Below, the table shows the lattice parameter a and lattice parameter b of 7 crystals of space group P2_1 that contain antimony, as we calculate them with PBEsol in VASP 6.6.1. We do not calculate the mean atomic mass. We take it from the formula of each crystal.

```
crystal,mean atomic mass (u),a (Å),b (Å)
Pd2Sb2TeSe,110.49,6.425,6.432
Pd2Sb2PBr,94.54,6.298,6.247
RhIrSb2Se2,116.10,6.176,6.176
Ni2Sb2PCl,71.22,5.976,5.864
Al2GaInSbAs3,73.13,5.896,5.886
Co2SbAsSe2,78.75,5.808,5.811
InNi2Sb,88.49,4.928,5.095
```

Most crystals follow one pattern here: the larger the lattice parameter a, the larger the lattice parameter b. Ni2Sb2PCl does not follow this trend. Its lattice parameter a is larger than that of Al2GaInSbAs3 (5.976 Å against 5.896 Å), but its lattice parameter b is smaller (5.864 Å against 5.886 Å). The lattice parameter a ranges from 4.928 Å for InNi2Sb up to 6.425 Å for Pd2Sb2TeSe.